Crystals that contain tin: volume per atom, density of states near the Fermi level and density from calculation

The values in the table are the volume per atom, density of states near the Fermi level and density of 15 crystals that contain tin, each calculated with LDA in SIESTA.

| crystal | structure | volume per atom (Å³) | DOS within 0.2 eV of the Fermi level (states/eV per atom) | density (g/cm³) |
|---|---|---|---|---|
| Ni3Sn | Cu3Au type | 12.162 | 0.7 | 10.06 |
| MgCd2SnO4 | P3m1 | 15.342 | 0.1 | 5.84 |
| Re3Sn | Pm-3n | 15.727 | 1.0 | 17.88 |
| GeSn2C2 | R3m | 16.668 | 0.3 | 6.66 |
| GeSn5C4 | R3m | 18.049 | 0.3 | 6.57 |
| SnSbF | P-6m2 | 19.729 | 0.5 | 7.28 |
| PtSn | NiAs type | 19.812 | 0.4 | 13.15 |
| ReSnSe4 | P-6m2 | 21.956 | 0.6 | 7.83 |
| TiSnSe4 | C2/m | 23.135 | 0.4 | 5.77 |
| SiSnAs2 | I-42d | 23.215 | 0.1 | 5.30 |
| Ge3Sn4 | C2/m | 24.075 | 0.5 | 6.83 |
| MgSnPb | Fmmm | 25.500 | 0.5 | 7.60 |
| GeSnSb2 | I-42d | 25.638 | 0.5 | 7.04 |
| CoSnSb2 | R3m | 27.035 | 0.8 | 6.47 |
| SnBi2P2I2 | R3m | 28.134 | 0.6 | 7.19 |

At one end of the range was SnBi2P2I2, with a volume per atom of 28.134 Å³. At the other was Ni3Sn, with 12.162 Å³. Knowing the volume per atom of a crystal here said little about its density.

A crystal's density is its mean atomic mass over its volume per atom. In practice, with u and Å³ as units, the quotient was multiplied by 1.6605 to express it in g/cm³. The volume per atom hardly separated SnSbF from PtSn (19.729 Å³ against 19.812 Å³). The density did, at 7.28 g/cm³ against 13.15 g/cm³.